Crystals that contain sulfur: mean nearest-neighbour distance and bulk modulus

The table below lists mean nearest-neighbour distance and bulk modulus for 8 crystals that contain sulfur. These are calculated values, obtained with r2SCAN using the unnamed plane-wave code. Keep in mind that the average atomic mass is simply worked out from the formula and involves no calculation of the crystal.

| crystal | mean atomic mass (u) | mean nearest-neighbour distance (Å) | bulk modulus (GPa) |
|---|---|---|---|
| NaHg2SI (P4/mmm) | 116.6 | 2.8707 | 26 |
| Hg2TeS (P-4m2) | 140.2 | 2.6629 | 48 |
| ZnHgS2 (P4/mmm) | 82.5 | 2.6398 | 86 |
| Ag2HgSnTe3S (Cc) | 118.7 | 2.6264 | 43 |
| ZnCd3Te2S2 (Cmm2) | 90.2 | 2.5279 | 51 |
| ReTeS (F-43m) | 115.3 | 2.4941 | 80 |
| NbAu3Se2S2 (Cmm2) | 113.2 | 2.4469 | 36 |
| FeRuS4 (P2/m) | 47.5 | 2.2481 | 161 |

Looking at the bulk modulus, the range runs from 26 GPa for NaHg2SI up to 161 GPa for FeRuS4. The bulk modulus and the mean atomic mass broadly run in opposite directions here. A higher bulk modulus usually means a lower mean atomic mass, though not in every case. Hg2TeS goes against this. Its bulk modulus is higher than that of NaHg2SI (48 GPa against 26 GPa), yet its mean atomic mass is higher (140.2 u against 116.6 u).